### Computed values for elemental crystals: density and volume per atom

This table covers 11 elemental crystals. For each, the density and volume per atom were computed with RPBE+D4. VASP 6.6.1 was used.

```
crystal  structure  density (g/cm³)  volume per atom (Å³)
Sn         diamond             5.58                 35.30
Sn        I4_1/amd             7.32                 26.92
Sn          I4/mmm             7.49                 26.32
In          I4/mmm             7.27                 26.23
Sb             fcc             7.94                 25.45
Ge        I4_1/amd             6.61                 18.24
Ge            Cmcm             6.63                 18.20
W              fcc            19.02                 16.05
Ru             hcp            12.45                 13.48
Co             hcp             9.30                 10.52
Ni             fcc             9.27                 10.51
```

At the top of the range in density stands W, with 19.02 g/cm³. At the bottom stands Sn (diamond), with 5.58 g/cm³. The volume per atom and the density tend to move in opposite directions. A larger volume per atom is mostly found with a lower density. Against this tendency, the density of Sn (I4_1/amd) (7.32 g/cm³) is higher than that of Ge (I4_1/amd) (6.61 g/cm³), although Sn (I4_1/amd) has a larger volume per atom (26.92 Å³ against 18.24 Å³). A larger volume per atom is found for Sn (I4_1/amd) than for Ge (I4_1/amd). Even so, Sn (I4_1/amd) is denser. Density is the mean atomic mass divided by the volume per atom, and the mean atomic mass of Sn (I4_1/amd) is 118.7 u, against 72.6 u for Ge (I4_1/amd). The heavier atoms are the reason.